Transverse speed of sound and Poisson's ratio of crystals of three elements

Each row is one of 8 crystals of three elements, and the columns give its transverse speed of sound and Poisson's ratio as calculated with PET-MAD-S 1.6+D3(BJ) using UPET.

```
crystal  structure  transverse speed of sound (km/s)  Poisson's ratio
KSbS2         R-3m                              2.66            0.247
TaNbP2          C2                              3.38            0.251
IrPS        Pmn2_1                              3.52            0.256
TaNbBi2       Imm2                              2.31            0.269
GaInAs2       Amm2                              2.43            0.270
CdSiAs2      I-42d                              2.59            0.281
CsK2P      Heusler                              1.66            0.317
AgC2N3        Cmcm                              1.64            0.321
```

The highest Poisson's ratio in the table belongs to AgC2N3 (0.321), the lowest to KSbS2 (0.247). As a rule, the higher the Poisson's ratio, the lower the transverse speed of sound, though not without exceptions. Not every pair follows this. For IrPS and KSbS2 the Poisson's ratio is 0.256 and 0.247, and the transverse speed of sound is 3.52 km/s and 2.66 km/s, so IrPS has the higher Poisson's ratio but the higher transverse speed of sound.